# Crystals of space group I4/mmm compared by formation energy, volume per atom and density of states near the Fermi level

The table below lists the formation energy, volume per atom and density of states near the Fermi level of 11 crystals of space group I4/mmm, as calculated with LDA in VASP.

```
crystal     formation energy (eV/atom)  volume per atom (Å³)  DOS within 0.2 eV of the Fermi level (states/eV per atom)
Zn2SnTeSe2                       -0.22                 22.38                                                       0.26
Ti2NbCN2                         -1.62                  9.75                                                       0.34
Sc2BC2                           -0.64                 11.27                                                       0.37
Ti2MoCN2                         -1.40                  9.45                                                       0.43
NbAs2                            -0.47                 16.10                                                       0.46
Al3W2                             0.07                 14.95                                                       0.47
CsZn2Al2                          0.20                 23.16                                                       0.61
NiPdSn                           -0.31                 15.37                                                       0.67
Ti3Ga                            -0.36                 15.20                                                       0.92
Ru8W                              0.10                 13.39                                                       1.07
CeFe2Si2                         -0.75                 14.53                                                       1.07
```

There is a tendency for formation energy and volume per atom to go together: a higher formation energy generally comes with a larger volume per atom. Compare Ru8W with NbAs2. The formation energy of Ru8W is 0.10 eV/atom, that of NbAs2 -0.47 eV/atom, and yet the volume per atom of Ru8W (13.39 Å³) is smaller than that of NbAs2 (16.10 Å³).

The volume per atom ranges from 9.45 Å³ for Ti2MoCN2 to 23.16 Å³ for CsZn2Al2. Averaged over the 3 crystals that contain carbon, the volume per atom is 10.16 Å³. Over the remaining crystals it is 16.88 Å³.

Volumes calculated with LDA tend to be slightly smaller than measured ones, which makes the densities slightly too high.